Values of change in volume per atom and distance to the site's neighbours for 10 point defects in crystals that contain titanium follow. They were calculated with EAM in LAMMPS.

| crystal | crystal structure | defect | change in volume (%) | mean distance to neighbours (Å) |
|---|---|---|---|---|
| Ti2PdPt9 | P4/mmm | Ni-doped, cell of 24 atoms | -1.3 | 2.75 |
| Mg7Ti | P-6m2 | Ag-doped, cell of 24 atoms | -1.2 | 3.09 |
| TiPt3 | Cu3Au type | Co-doped, cell of 32 atoms | -1.0 | 2.75 |
| TiAu4 | I4/m | Ag-doped, cell of 30 atoms | -0.1 | 2.92 |
| TiPt8 | I4/mmm | 6.25% Au | 0.7 | 2.80 |
| TiW7 | Cmmm | 7.14% Ta | 0.7 | 2.75 |
| Ti | hcp | 4.17% Mg | 1.2 | 2.98 |
| Ti2W5 | Fmmm | 25% Zr | 1.2 | 2.83 |
| TiMo2 | Fmmm | 25% Zr | 1.5 | 2.81 |
| TiNi | P2_1/m | 12.5% Ag, −1.5% biaxial strain in the (010) plane | 2.6 | 2.74 |

Of all entries, Ag-doped Mg7Ti has the largest distance to the site's neighbours and TiNi with 12.5% Ag the smallest distance to the site's neighbours, at 3.09 Å and 2.74 Å. Change in volume per atom and distance to the site's neighbours show no clear relation in this table. Averaged over the 3 crystals that contain platinum, the distance to the site's neighbours is 2.77 Å. Over the others it is 2.87 Å.